**Crystals that contain tungsten compared by density and mean nearest-neighbour distance**

The table lists density and mean nearest-neighbour distance for 13 crystals that contain tungsten, calculated with PET-OMat-S+D3(BJ) in UPET. Mean atomic masses are listed for reference. They follow from the formula alone.

<table>
<tr><th>crystal</th><th>structure</th><th>density (g/cm³)</th><th>mean nearest-neighbour distance (Å)</th><th>mean atomic mass (u)</th></tr>
<tr><td>W2TeSe3</td><td>P2_1/m</td><td>9.5</td><td>2.567</td><td>122.0</td></tr>
<tr><td>W2TeSe3</td><td>P-3m1</td><td>9.6</td><td>2.571</td><td>122.0</td></tr>
<tr><td>W4Se7S</td><td>Cm</td><td>9.3</td><td>2.503</td><td>110.0</td></tr>
<tr><td>W2Se3S</td><td>P-6m2</td><td>9.1</td><td>2.494</td><td>106.1</td></tr>
<tr><td>WSeS</td><td>R3m</td><td>8.7</td><td>2.451</td><td>98.3</td></tr>
<tr><td>W2SeS3</td><td>P3m1</td><td>8.3</td><td>2.430</td><td>90.5</td></tr>
<tr><td>W2SeS3</td><td>P2_1/m</td><td>8.2</td><td>2.428</td><td>90.5</td></tr>
<tr><td>WMoSeS3</td><td>Pm</td><td>6.9</td><td>2.421</td><td>75.8</td></tr>
<tr><td>WS3</td><td>P4/nmm</td><td>4.2</td><td>2.221</td><td>70.0</td></tr>
<tr><td>WMo2S6</td><td>Cm</td><td>6.0</td><td>2.400</td><td>63.1</td></tr>
<tr><td>HfW2O8</td><td>P-3m1</td><td>6.0</td><td>1.825</td><td>61.3</td></tr>
<tr><td>WMo3S8</td><td>P6_3/mmc</td><td>5.7</td><td>2.399</td><td>60.7</td></tr>
<tr><td>Sr2MgWO6</td><td>Fm-3m</td><td>6.3</td><td>2.125</td><td>47.9</td></tr>
</table>

Of all entries, W2TeSe3 (P-3m1) has the largest mean nearest-neighbour distance (2.571 Å) and HfW2O8 the smallest mean nearest-neighbour distance (1.825 Å). In most pairs, the crystal with the larger mean nearest-neighbour distance also has the higher mean atomic mass. WMo2S6 and WS3 go against this. The mean nearest-neighbour distance is 2.400 Å for WMo2S6 and 2.221 Å for WS3, while the mean atomic mass is 63.1 u for WMo2S6 and 70.0 u for WS3, so WMo2S6 has the lower mean atomic mass despite its larger mean nearest-neighbour distance. For W2SeS3 (P2_1/m) and WMo3S8 the mean nearest-neighbour distance is almost the same, 2.428 Å and 2.399 Å, but the mean atomic masses differ clearly, at 90.5 u and 60.7 u.